# Crystals that contain silver: calculated shear modulus and longitudinal speed of sound

Using UPET at the PET-OMat-S level, I obtained the shear modulus and longitudinal speed of sound for 15 crystals that contain silver, as tabulated below.

| crystal | structure | shear modulus (GPa) | longitudinal speed of sound (km/s) |
|---|---|---|---|
| Mn2Al4NiAg | Pmmm | 55.0 | 5.866 |
| Al2CuAgS4 | I-4 | 26.1 | 5.426 |
| Co6Ag | P-3m1 | 68.1 | 5.290 |
| Co4Ag | C2 | 43.4 | 4.755 |
| CoCu5AgPt | Pmm2 | 46.5 | 4.391 |
| CuAg2Rh | Cmmm | 42.0 | 4.228 |
| AlCo2Ag3 | P2/m | 32.8 | 4.160 |
| Ga4Ag2As2Se3S | C2 | 23.2 | 4.054 |
| NiAg2Sn | Pmn2_1 | 19.0 | 3.579 |
| Co3Ag3Sn2 | Pmm2 | 23.4 | 3.524 |
| Ni2AgTe4 | spinel | 19.2 | 3.498 |
| Zn3Ga2Ag3 | Pmm2 | 20.4 | 3.461 |
| AlInAg2Se4 | Pm | 13.1 | 3.405 |
| CuAg2Sn | Pmm2 | 19.3 | 3.398 |
| LiAgPtH2 | C2/c | 27.7 | 3.374 |

Crystals with a higher longitudinal speed of sound tend to have a higher shear modulus as well. Compare NiAg2Sn and LiAgPtH2. The longitudinal speed of sound of NiAg2Sn is higher (3.579 km/s against 3.374 km/s), but its shear modulus is lower (19.0 GPa against 27.7 GPa), contrary to the tendency. I find another exception in Al2CuAgS4 and CoCu5AgPt. With 5.426 km/s against 4.391 km/s, Al2CuAgS4 has the higher longitudinal speed of sound, but its shear modulus is lower than that of CoCu5AgPt, at 26.1 GPa compared with 46.5 GPa. I find a mean shear modulus of 42.8 GPa for the 5 crystals that contain cobalt, and of 26.5 GPa for all others.